## Maximum atomic spin moment and defect formation energy of silicon vacancies

This table covers 10 silicon vacancies. Listed are maximum atomic spin moment and defect formation energy, calculated at the PBEsol level with VASP.

| crystal | crystal structure | defect | max. spin moment of an atom (μB) | defect formation energy (eV) |
|---|---|---|---|---|
| Co3Ru2Si5 | P4/mmm | Si vacancy (site 1 of 3), cell of 39 atoms | 0.0 | 0.934 |
| SiGe | Cm | Si vacancy (site 4 of 4), cell of 31 atoms | 0.0 | 2.630 |
| NiMoSi | half-Heusler | Si vacancy, cell of 23 atoms | 0.2 | 2.640 |
| Si5Ge4Sn3 | P3m1 | Si vacancy (site 4 of 5), cell of 35 atoms | 0.0 | 2.792 |
| CrCo3Si4 | R3 | Si vacancy (next to 6 Co, 1 Cr and 6 Si), cell of 31 atoms | 1.4 | 2.910 |
| Mn2MoSi | Heusler | Si vacancy, cell of 31 atoms | 0.4 | 4.530 |
| SiC | wurtzite | Si vacancy, cell of 47 atoms | 0.2 | 7.733 |
| Si3Ge3N8 | Pm | Si vacancy (site 2 of 3), cell of 27 atoms | 0.7 | 11.532 |
| Mg4Si2GeSnN8 | P1 | Si vacancy (site 1 of 2), cell of 31 atoms | 0.5 | 11.800 |
| LuScSi2O7 | C2 | Si vacancy, cell of 32 atoms | 0.8 | 15.883 |

The table shows a tendency for defect formation energy to be higher where maximum atomic spin moment is larger. The Si vacancy in CrCo3Si4 and the Si vacancy in Mg4Si2GeSnN8 do not fit this pattern. Maximum atomic spin moment is larger for the Si vacancy in CrCo3Si4 (1.4 μB against 0.5 μB), while its defect formation energy is lower (2.910 eV against 11.800 eV). All defects are neutral, and the energies refer to exchange of atoms with the pure elements.